For 12 films with (100) faces, the table reports the density of states near the Fermi level and surface energy as calculated with PBE in GPAW.

```
crystal         crystal structure    film  DOS within 0.2 eV of the Fermi level (states/eV per atom)  surface energy (J/m²)
Hf4InAg(100)                 C2/m   5.8 Å                                                        2.5                   2.72
Hf4CuAu(100)                 C2/m  17.2 Å                                                        1.2                   2.64
TiCu(100)                  P4/nmm  10.9 Å                                                        0.9                   2.00
TiAl4(100)                   C2/m   7.2 Å                                                        0.7                   1.37
ZrNiGe2(100)               Pmn2_1   5.9 Å                                                        0.6                   1.23
CaPd2Ge2(100)              I4/mmm   6.5 Å                                                        0.5                   0.94
LaIrGe3(100)                 I4mm   8.9 Å                                                        0.4                   0.95
Y2AlGe2Sn(100)               C2/m  20.8 Å                                                        0.4                   1.05
LaCuSbO(100)               P4/nmm   8.2 Å                                                        0.4                   0.63
ZnCu2(100)                   C2/m   3.9 Å                                                        0.3                   1.25
CuAg2Sn(100)               Pmn2_1   7.1 Å                                                        0.3                   0.63
Cu2AgSn(100)                 Ama2   8.9 Å                                                        0.3                   0.70
```

The table shows a tendency for the surface energy to be higher when the density of states near the Fermi level is higher. CaPd2Ge2(100) runs against this trend. Its density of states near the Fermi level is higher than that of ZnCu2(100) (0.5 states/eV per atom against 0.3 states/eV per atom), yet its surface energy is lower (0.94 J/m² against 1.25 J/m²).